For 6 films that contain oxygen, the table gives the band gap, electron affinity, mean nearest-neighbour distance and surface energy calculated with PBEsol in Quantum ESPRESSO 7.5.

| crystal | crystal structure | film | band gap (eV) | electron affinity (eV) | mean nearest-neighbour distance (Å) | surface energy (J/m²) |
|---|---|---|---|---|---|---|
| LiGaO2(100) | Pna2_1 | 13.5 Å | 2.00 | 3.728 | 1.84 | 1.37 |
| InCuO2(11-20) | P6_3/mmc | 5.0 Å | 0.34 | 4.281 | 1.88 | 0.98 |
| CaWO4(101) | I4_1/a | 9.5 Å | 4.24 | 1.902 | 1.88 | 0.62 |
| SiGeO4(110) | C222_1 | 15.0 Å | 4.22 | 4.058 | 1.65 | 0.95 |
| PdAs2O6(11-20) | P-31m | 4.9 Å | 1.69 | 5.725 | 1.80 | 0.47 |
| LaAgO2(11-20) | R-3m | 3.8 Å | 2.81 | 1.881 | 2.05 | 0.65 |

Where the electron affinity is larger, the band gap tends to be smaller. Not every pair follows this. For CaWO4(101), the electron affinity is larger than for LaAgO2(11-20) (1.902 eV against 1.881 eV), but the band gap is larger (4.24 eV against 2.81 eV).